What we had here were 11 point defects in crystals that contain molybdenum, and for each of them we calculated the maximum gap near the Fermi level and change in volume per atom with rev-vdW-DF2, using VASP 6.6.1.

| crystal | crystal structure | defect | max. gap near the Fermi level (eV) | change in volume (%) |
|---|---|---|---|---|
| WMoS4 | P-6m2 | Al-doped, +1.6% biaxial strain in the (0001) plane, cell of 24 atoms | 0.31 | -0.840 |
| WMo3Te4Se4 | Pm | 12.5% As | 0.55 | -1.778 |
| WMoO4 | P-6m2 | Cr-doped, +2% biaxial strain in the (0001) plane, cell of 24 atoms | 0.26 | -0.816 |
| WMoTe4 | P-6m2 | Ta-doped, −1.6% biaxial strain in the (0001) plane, cell of 24 atoms | 0.34 | 0.442 |
| W3MoS8 | Pmm2 | 6.25% P | 0.65 | -0.837 |
| WMoSe2S2 | P-6m2 | Ta-doped, cell of 24 atoms | 0.64 | 0.284 |
| MoO3 | P2_1/m | V-doped, cell of 32 atoms | 1.29 | -0.697 |
| MoTeSe | P6_3mc | Sb-doped, cell of 24 atoms | 0.56 | -1.006 |
| WMo3Te8 | P-6m2 | 4.17% Sb | 0.30 | -0.870 |
| WMoTe3Se | P3m1 | 8.33% As | 0.48 | -1.844 |
| WMoTeSe3 | P3m1 | 16.7% Sb | 0.43 | -0.367 |

Ta-doped WMoTe4 stood out with the largest change in volume per atom of the set, 0.442 %, and WMoTe3Se with 8.33% As with the smallest change in volume per atom, -1.844 %. Knowing the maximum gap near the Fermi level of a crystal in this set told us little about its change in volume per atom.